## Computed estimated Vickers hardness, mean nearest-neighbour distance and Debye temperature, crystals that contain gallium

This table holds the estimated Vickers hardness, mean nearest-neighbour distance and Debye temperature of 13 crystals that contain gallium, calculated with PET-OMat-S in UPET 0.3.1. The mean atomic mass needs no calculation beyond the formula itself. Some of these crystals exist only on paper, and calculations of this kind cannot show which of them can be made.

| crystal | structure | estimated Vickers hardness (GPa) | mean nearest-neighbour distance (Å) | mean atomic mass (u) | elastic Debye temperature (K) |
|---|---|---|---|---|---|
| GaN | wurtzite | 18 | 1.967 | 41.9 | 645 |
| Ga5BP6 | P3m1 | 8 | 2.272 | 45.4 | 449 |
| Ga2InN3 | I-4m2 | 13 | 2.014 | 49.4 | 514 |
| Ga3InAsN3 | P3m1 | 8 | 2.068 | 55.1 | 397 |
| Al8GaInAs10 | Cm | 6 | 2.487 | 57.5 | 354 |
| Ga2InAsN2 | P3m1 | 6 | 2.066 | 59.5 | 338 |
| Al2Ga3SbAs3P | Cm | 6 | 2.468 | 64.1 | 334 |
| Al2Ga2SbAs3 | Cm | 5 | 2.507 | 67.5 | 321 |
| Ga4SbAs2P | Pm | 6 | 2.471 | 72.7 | 311 |
| Ga2InSbAs2 | P3m1 | 4 | 2.586 | 87.6 | 240 |
| Al3Ga2InSb6 | P3m1 | 4 | 2.715 | 88.8 | 240 |
| AlGa4InSb6 | Cm | 4 | 2.703 | 95.9 | 235 |
| Ga2In2Sb3As | R3m | 3 | 2.665 | 101.2 | 217 |

- I get the highest Debye temperature for GaN, at 645 K, and the lowest Debye temperature for Ga2In2Sb3As, at 217 K.
- Sorting by mean atomic mass roughly reverses the order by Debye temperature, since higher mean atomic masses tend to come with lower Debye temperatures.
- Ga2InN3 and Ga5BP6 go against this. Ga2InN3 has the higher mean atomic mass of the two, 49.4 u compared with 45.4 u, but its Debye temperature, 514 K, is higher than the 449 K of Ga5BP6.
- The 7 crystals that contain antimony have a mean Debye temperature of 271 K, the others one of 450 K.